## Calculated formation energy, volume per atom and effective hole mass of crystals that contain aluminium

For 8 crystals that contain aluminium, the formation energy, volume per atom and effective hole mass listed here come from calculations with r2SCAN, carried out in GPAW.

| crystal | formation energy (eV/atom) | volume per atom (Å³) | hole mass (mₑ) |
|---|---|---|---|
| YScAl2N4 (P4mm) | −1.5209 | 11.05 | 0.39 |
| AlGaS3 (Cc) | −1.0475 | 21.98 | 1.40 |
| AlP (zinc blende) | −0.7556 | 20.58 | 0.36 |
| Al6As3P2N (P31m) | −0.7062 | 19.50 | 0.35 |
| YTiAl2O6 (R3) | −3.2720 | 10.32 | 6.90 |
| YAl2GaN4 (P-42m) | −1.1846 | 12.49 | 1.54 |
| ScAlO3 (R3m) | −3.5247 | 10.17 | 1.07 |
| TiMnAlPt (F-43m) | −0.7021 | 13.70 | 0.45 |

Broadly speaking, a larger volume per atom goes hand in hand with a higher formation energy in this table. Not every crystal follows suit. Although AlGaS3 exceeds TiMnAlPt in volume per atom, with 21.98 Å³ against 13.70 Å³, its formation energy of −1.0475 eV/atom is lower than that of TiMnAlPt, which is −0.7021 eV/atom. Taken as a group, the 3 crystals that contain yttrium reach an average volume per atom of 11.29 Å³, whereas the rest average 17.19 Å³.